### Mean nearest-neighbour distance, minimum direct gap, ionisation energy and surface energy in a set of films with (11-20) faces

The table below lists mean nearest-neighbour distance, minimum direct gap, ionisation energy and surface energy for 14 films with (11-20) faces, calculated with PBE in GPAW.

| crystal | crystal structure | film | mean nearest-neighbour distance (Å) | minimum direct gap (eV) | ionisation energy (eV) | surface energy (J/m²) |
|---|---|---|---|---|---|---|
| GaInBiAs(11-20) | R3m | 6.7 Å | 2.608 | 0.3 | 4.497 | 0.39 |
| Ge3C(11-20) | P3m1 | 7.3 Å | 2.098 | 0.5 | 4.476 | 0.33 |
| Si3C(11-20) | P3m1 | 6.8 Å | 1.983 | 0.6 | 4.696 | 0.63 |
| GaBSb2(11-20) | R3m | 8.1 Å | 2.368 | 0.7 | 4.621 | 0.38 |
| SnPb2SeS2(11-20) | P3m1 | 6.4 Å | 2.654 | 0.8 | 4.396 | 0.37 |
| Li3P(11-20) | P6_3/mmc | 6.3 Å | 2.416 | 1.0 | 4.081 | 0.77 |
| InAs(11-20) | wurtzite | 8.7 Å | 2.645 | 1.0 | 5.088 | 0.39 |
| B2SbAs(11-20) | P3m1 | 7.1 Å | 2.082 | 1.1 | 4.974 | 0.95 |
| Ga3AlAs4(11-20) | P3m1 | 10.1 Å | 2.469 | 1.3 | 5.186 | 0.52 |
| SrZn2As2(11-20) | P-3m1 | 4.3 Å | 2.598 | 1.3 | 4.217 | 0.50 |
| ZnCdTeSe(11-20) | R3m | 6.6 Å | 2.534 | 1.5 | 5.473 | 0.27 |
| CdHgS2(11-20) | R3m | 4.2 Å | 2.485 | 1.6 | 5.804 | 0.20 |
| MgZnSe2(11-20) | R3m | 6.2 Å | 2.462 | 2.2 | 5.845 | 0.39 |
| Na3I2Cl(11-20) | P-3m1 | 4.4 Å | 2.841 | 3.6 | 5.958 | 0.15 |

The highest ionisation energy in the table belongs to Na3I2Cl(11-20) (5.958 eV), the lowest to Li3P(11-20) (4.081 eV). On the whole, the ionisation energy rises with the minimum direct gap: where the minimum direct gap is larger, the ionisation energy is mostly higher too. SrZn2As2(11-20) and Si3C(11-20) go against this tendency. SrZn2As2(11-20) has the larger minimum direct gap (1.3 eV against 0.6 eV), yet its ionisation energy is lower (4.217 eV against 4.696 eV).